For 11 films with (11-20) faces, the table gives the mean nearest-neighbour distance and band gap as calculated with PBE in GPAW 26.7.0.

| crystal | crystal structure | film | mean nearest-neighbour distance (Å) | band gap (eV) |
|---|---|---|---|---|
| Bi(11-20) | R-3m | 11.5 Å | 3.00 | 0.00 |
| PtTeSe(11-20) | P3m1 | 5.9 Å | 2.54 | 0.00 |
| HfSi(11-20) | NiAs type | 5.6 Å | 2.65 | 0.00 |
| RhGe(11-20) | wurtzite | 5.6 Å | 2.45 | 0.00 |
| In2SbP(11-20) | R3m | 6.7 Å | 2.64 | 0.43 |
| As(11-20) | R-3m | 5.7 Å | 2.39 | 0.00 |
| In2Te3(11-20) | R-3m | 6.4 Å | 2.90 | 0.00 |
| Li3ZnSn(11-20) | R3m | 4.6 Å | 2.71 | 0.00 |
| HgCdTe2(11-20) | R3m | 4.7 Å | 2.78 | 1.58 |
| Zn(11-20) | hcp | 9.2 Å | 2.57 | 0.00 |
| GaSe(11-20) | NiAs type | 3.8 Å | 2.64 | 0.00 |

The table places Bi(11-20) at one end of the mean nearest-neighbour distance range, with 3.00 Å, and As(11-20) at the other, with 2.39 Å. We find no clear link between mean nearest-neighbour distance and band gap in these data.